# Table of band gaps for crystals that contain tellurium

Values of band gaps for 7 crystals that contain tellurium are given below. They were computed with GPAW using revPBE+D3. All structures had been relaxed beforehand using PBE+D3(BJ). Mean atomic mass is derived from the formula, not from the calculations.

```
crystal      structure  band gap (eV)  mean atomic mass (u)
InTe             P-6m2           0.27                   121
Bi2Sb2Te3S3         Cm           0.42                   114
Ga2Te2Se          R-3m           0.00                    95
CdPTe3            C2/m           0.36                   105
In2Sb2Te5Se         Cm           0.00                   119
BiSbTe2Se          R3m           0.27                   133
Bi3SbTe6            Pm           0.26                   151
```

With mean atomic mass values of 121 u and 119 u, InTe and In2Sb2Te5Se are close in mean atomic mass. Their band gap differs clearly: 0.27 eV against 0.00 eV. No clear dependence of band gap on mean atomic mass is apparent in these data. The 3 crystals that contain selenium have a mean band gap of 0.09 eV. For the others, the mean is 0.33 eV.